The density and density of states near the Fermi level of 7 crystals that contain gold are listed in the table below. All values were calculated at the optPBE-vdW level with VASP 6.6.1.

| crystal | structure | density (g/cm³) | DOS within 0.2 eV of the Fermi level (states/eV per atom) |
|---|---|---|---|
| CuAuO2 | R-3m | 8.2 | 0.5 |
| SrAuO2 | P4/mmm | 8.4 | 0.1 |
| InCu2Au | P4/mmm | 11.3 | 0.3 |
| InAg2Au | P4/mmm | 11.4 | 0.3 |
| InAuPd2 | P4/mmm | 12.6 | 0.2 |
| Au3Sn | P6_3/mmc | 14.6 | 0.3 |
| Au3Pt | P-6m2 | 18.5 | 0.4 |

Of all entries, Au3Pt shows the highest density (18.5 g/cm³) and CuAuO2 the lowest (8.2 g/cm³). No consistent trend linking the density of states near the Fermi level to the density can be identified from the values listed.